### How crystals that contain niobium compare: mean nearest-neighbour distance, shear modulus and longitudinal speed of sound

Below are calculated mean nearest-neighbour distance, shear modulus and longitudinal speed of sound for 11 crystals that contain niobium. The calculations used SevenNet-l3i5+D3(BJ) and ran in SevenNet 0.13.0. The mean atomic mass is bookkeeping. It follows from the formula of each crystal.

| crystal | structure | mean atomic mass (u) | mean nearest-neighbour distance (Å) | shear modulus (GPa) | longitudinal speed of sound (km/s) |
|---|---|---|---|---|---|
| NaLiNbSbO6 | R3 | 34.1 | 2.008 | 81.98 | 7.1 |
| Y6TaNbO14 | C2/m | 46.9 | 2.104 | 84.26 | 6.9 |
| KLiNbSbO6 | R3 | 35.7 | 2.060 | 76.44 | 6.8 |
| TaNbN2 | Imm2 | 75.5 | 2.205 | 160.83 | 6.6 |
| TaNbP2 | Imm2 | 84.0 | 2.508 | 102.85 | 6.1 |
| Li4Ta3NbO12 | R3 | 42.8 | 1.944 | 64.82 | 5.6 |
| TaNbBi2O8 | P2/c | 68.3 | 1.949 | 32.42 | 4.8 |
| KLiTaNbO6 | R3 | 41.6 | 2.006 | 33.42 | 4.7 |
| ScNbPb2O6 | Amm2 | 64.8 | 2.053 | 43.86 | 4.6 |
| Rb2TaNbO6 | I4mm | 54.1 | 2.103 | 30.15 | 4.3 |
| ZrNb2Si3O12 | P1 | 30.7 | 1.701 | 13.92 | 4.2 |

- Crystals with a higher shear modulus mostly have a higher longitudinal speed of sound as well. The rule is not strict, though.
- The tendency does not hold for TaNbN2 and NaLiNbSbO6. With 160.83 GPa against 81.98 GPa, TaNbN2 has the higher shear modulus, but with 6.6 km/s against 7.1 km/s, its longitudinal speed of sound is lower.
- The longitudinal speed of sound ranges from 4.2 km/s for ZrNb2Si3O12 up to 7.1 km/s for NaLiNbSbO6.